## Calculated density of states near the Fermi level and substitution energy of copper-doped crystals

The table below lists the density of states near the Fermi level and substitution energy of 13 copper-doped crystals, all calculated with r2SCAN in VASP.

\begin{tabular}{lrrrr}
\hline
crystal & crystal structure & defect & DOS within 0.4 eV of the Fermi level (states/eV per atom) & substitution energy (eV) \\
\hline
NbN & NiAs type & Cu-doped, cell of 36 atoms & 0.24 & 3.58 \\
In3Au4Sn3 & P3m1 & Cu-doped, cell of 30 atoms & 0.34 & 0.56 \\
Ba3Al3Ga2 & P6\_3/mmc & Cu-doped, cell of 32 atoms & 0.41 & 1.03 \\
PdSe2 & Pa-3 & Cu-doped, cell of 24 atoms & 0.54 & 0.39 \\
Nb3Au2 & I4/mmm & Cu-doped, cell of 25 atoms & 0.61 & 0.52 \\
MnGaCo2 & Heusler & Cu-doped, cell of 32 atoms & 0.69 & 0.83 \\
AlFe3 & Fm-3m & Cu-doped, cell of 32 atoms & 0.75 & 0.61 \\
YMgAg & P-62m & Cu-doped, cell of 27 atoms & 0.79 & 0.30 \\
ThNi & Pnma & Cu-doped, cell of 32 atoms & 0.87 & 0.57 \\
Nb3Pt & Pm-3n & Cu-doped, cell of 32 atoms & 1.01 & 1.92 \\
V3Pt & Pm-3n & Cu-doped, cell of 32 atoms & 1.14 & 2.05 \\
Cr3Rh & Pm-3n & Cu-doped, cell of 32 atoms & 1.30 & 0.52 \\
TiCo2 & cubic Laves & Cu-doped, cell of 24 atoms & 1.31 & 0.38 \\
\hline
\end{tabular}

The highest density of states near the Fermi level in the table belongs to Cu-doped TiCo2, at 1.31 states/eV per atom, and the lowest to Cu-doped NbN, at 0.24 states/eV per atom. The substitution energy and the density of states near the Fermi level show no obvious connection across these crystals. Although Cu-doped In3Au4Sn3 and Cu-doped ThNi are almost matched in substitution energy (0.56 eV versus 0.57 eV), they are well apart in density of states near the Fermi level (0.34 states/eV per atom versus 0.87 states/eV per atom).